### Computed elastic constant C44, minimum optical phonon frequency and Poisson's ratio of crystals that contain gallium

Here you will find calculated values of the elastic constant C44, minimum optical phonon frequency and Poisson's ratio for 11 crystals that contain gallium. The calculations were done with PBE+D3(BJ) in the unnamed code.

| crystal | C44 (GPa) | min. optical phonon at Γ (cm⁻¹) | Poisson's ratio |
|---|---|---|---|
| GaTe (P6_3/mmc) | 10 | 19 | 0.234 |
| Ga2TeSe (P3m1) | 11 | 20 | 0.241 |
| GaS (P6_3/mmc) | 10 | 22 | 0.242 |
| GaSe (P6_3/mmc) | 9 | 19 | 0.247 |
| GaInS2 (P6_3mc) | 10 | 21 | 0.255 |
| GaInTeSe (P-6m2) | 9 | 18 | 0.258 |
| GaInSe2 (P6_3mc) | 9 | 18 | 0.259 |
| GaInSe2 (P-3m1) | 9 | 18 | 0.261 |
| GaTlS2 (P-6m2) | 9 | 20 | 0.269 |
| GaTlTeSe (P-6m2) | 8 | 16 | 0.280 |
| GaAgO2 (P4/mmm) | 2 | −246 | 0.400 |

- Of all crystals in the table, GaAgO2 has the highest Poisson's ratio (0.400) and GaTe the lowest (0.234).
- There is a tendency, with some exceptions, for the elastic constant C44 to be lower in crystals where the Poisson's ratio is higher.
- Not every pair follows the trend. Ga2TeSe, whose Poisson's ratio is higher than that of GaTe (0.241 versus 0.234), has an elastic constant C44 of 11 GPa, which is higher than the 10 GPa found for GaTe.

The table follows the common convention of listing imaginary phonon frequencies as negative numbers. Any structure with one of these is not stable in its present form.